**A table of volume per atom and band gap for crystals of space group R3c**

For 14 crystals of space group R3c, the volume per atom and band gap were calculated with PBE in VASP, and the table gathers the results. One column stands apart: the mean atomic mass follows from the composition, not from the calculations.

```
crystal  volume per atom (Å³)  band gap (eV)  mean atomic mass (u)
AgS3N                   18.98            0.0                  43.6
MnGeS3                  17.76            0.0                  44.7
AgSe3N                  21.86            0.0                  71.8
TiFeO3                  10.50            0.0                  30.3
Zr3CN                   15.00            0.0                  59.9
VRuO3                   10.14            0.0                  40.0
PbGeO3                  11.83            0.0                  65.6
MnGeSe3                 21.73            0.0                  72.9
MnGeO3                  10.36            0.0                  35.1
ScCrO3                  10.79            1.5                  29.0
AgNbO3                  12.60            2.2                  49.8
LaAlSe3                 32.20            2.2                  80.6
LuScO3                  12.89            4.4                  53.6
LuYO3                   14.13            4.5                  62.4
```

Sorting the table by mean atomic mass reveals a broad trend: crystals with a higher mean atomic mass mostly have a larger volume per atom too. PbGeO3 and AgS3N do not fit the pattern. The mean atomic mass of PbGeO3, 65.6 u, is higher than that of AgS3N, 43.6 u, but its volume per atom is smaller: 11.83 Å³ versus 18.98 Å³. Comparing VRuO3 with ScCrO3 gives one more exception. The higher mean atomic mass belongs to VRuO3, at 40.0 u against 29.0 u, but its volume per atom of 10.14 Å³ is still smaller than the 10.79 Å³ of ScCrO3. The 3 crystals that contain selenium have a mean volume per atom of 25.26 Å³, against 13.18 Å³ for the rest. Of all the crystals listed, LaAlSe3 has the largest volume per atom (32.20 Å³) and VRuO3 the smallest volume per atom (10.14 Å³). Down a group, the volume per atom grows at each step in this series: MnGeO3 10.36 Å³, MnGeS3 17.76 Å³, MnGeSe3 21.73 Å³.